Calculated maximum atomic spin moment and volume per atom for crystals of space group Cmcm that contain manganese

For 14 crystals of space group Cmcm that contain manganese, we calculated the maximum atomic spin moment and volume per atom with PBE, using VASP. The results are collected in the following table. The column with the mean atomic mass needs no calculation, since the formula alone determines it. These calculations say nothing about whether every crystal here can be made, and some are known only on paper.

| crystal | max. spin moment of an atom (μB) | mean atomic mass (u) | volume per atom (Å³) |
|---|---|---|---|
| Cs2MnAs2 | 3.25 | 94 | 35.24 |
| RbKMnAs2 | 3.23 | 66 | 30.68 |
| Ba4Mn2Cd3As6 | 4.00 | 96 | 27.83 |
| La2MnZn4Pb | 3.73 | 100 | 22.48 |
| YMnAs | 3.16 | 73 | 19.88 |
| Ba2MnOs4Si4 | 3.84 | 109 | 19.70 |
| Zr2MnSi3Ge | 2.26 | 56 | 16.48 |
| Zr2MnSi4 | 2.05 | 50 | 16.16 |
| LuV10Mn2 | 0.00 | 61 | 14.42 |
| LaMn5P3 | 1.81 | 56 | 14.11 |
| Mn4As2P | 2.41 | 57 | 13.56 |
| Mn2CrPC | 2.00 | 41 | 10.55 |
| Mn2IrC2 | 2.88 | 65 | 10.47 |
| ScMn2OsB4 | 0.00 | 49 | 9.80 |

Cs2MnAs2 has a maximum atomic spin moment of 3.25 μB and RbKMnAs2 one of 3.23 μB, nearly the same. The mean atomic mass, however, comes out as 94 u for Cs2MnAs2 and 66 u for RbKMnAs2. Crystals with a larger maximum atomic spin moment mostly have a higher mean atomic mass as well.

Zr2MnSi4 and LuV10Mn2 go against this tendency. With a maximum atomic spin moment of 2.05 μB, Zr2MnSi4 is above LuV10Mn2 (0.00 μB), while the mean atomic mass of Zr2MnSi4, 50 u, is lower than that of LuV10Mn2, 61 u. The 5 crystals that contain arsenic have a mean maximum atomic spin moment of 3.21 μB, while the others average 2.06 μB.